Recorded below are the maximum atomic spin moment, work function and density of states near the Fermi level of 6 films that contain titanium. Every value was calculated with PBE using VASP.

| crystal | crystal structure | film | max. spin moment of an atom (μB) | work function (eV) | DOS within 0.2 eV of the Fermi level (states/eV per atom) |
|---|---|---|---|---|---|
| TiTa4(111) | – | 10 Å, Ti at the surface | 0.8 | 3.47 | 1.410 |
| Ti2CrN3(010) | Immm | 4.2 Å | 2.5 | 3.34 | 0.434 |
| TiAl2Ni(100) | I4/mmm | 6.5 Å | 0.6 | 4.20 | 0.953 |
| TiMnSbAs(11-20) | P3m1 | 7.5 Å | 3.6 | 4.52 | 0.712 |
| Ti2W3(110) | – | 11 Å, Ti at the surface | 0.4 | 4.36 | 1.103 |
| Ti5Se2S3(11-20) | – | 8 Å, Se at the surface | 0.9 | 3.77 | 0.686 |

The density of states near the Fermi level ranges from 0.434 states/eV per atom for Ti2CrN3(010) to 1.410 states/eV per atom for TiTa4(111). The density of states near the Fermi level and the maximum atomic spin moment broadly run against each other: crystals whose density of states near the Fermi level is higher mostly have a smaller maximum atomic spin moment. A departure from this is found for TiTa4(111) and TiAl2Ni(100). Although the density of states near the Fermi level of TiTa4(111) is higher (1.410 states/eV per atom versus 0.953 states/eV per atom), its maximum atomic spin moment is larger (0.8 μB versus 0.6 μB).